I ran PBE calculations in the unnamed code for 6 crystals that contain bromine, and the table below gives the longitudinal speed of sound, transverse speed of sound and effective electron mass that came out of them.

| crystal | structure | longitudinal speed of sound (km/s) | transverse speed of sound (km/s) | electron mass (mₑ) |
|---|---|---|---|---|
| Pb2BrClF2 | P4mm | 2.72 | 1.42 | 0.456 |
| CsRb3K2Br6 | Cmmm | 2.49 | 1.31 | 0.337 |
| Cs2Rb3KBr6 | Cmmm | 2.42 | 1.32 | 0.335 |
| In4Br3Cl | Cm | 1.99 | 1.10 | 0.271 |
| Cs2Pb2IBr5 | I4/mmm | 2.51 | 1.31 | 0.207 |
| Cs2Pb2I5Br | I4/mmm | 2.31 | 1.22 | 0.182 |

The longitudinal speed of sound follows the transverse speed of sound fairly well, in the sense that crystals whose transverse speed of sound is higher mostly have a higher longitudinal speed of sound too. An example that does not follow the pattern is Cs2Rb3KBr6, whose transverse speed of sound of 1.32 km/s exceeds the 1.31 km/s of Cs2Pb2IBr5, while the longitudinal speed of sound of Cs2Rb3KBr6 (2.42 km/s) is lower than that of Cs2Pb2IBr5 (2.51 km/s). No crystal in the table has a transverse speed of sound above that of Pb2BrClF2, which is 1.42 km/s, or below that of In4Br3Cl, which is 1.10 km/s.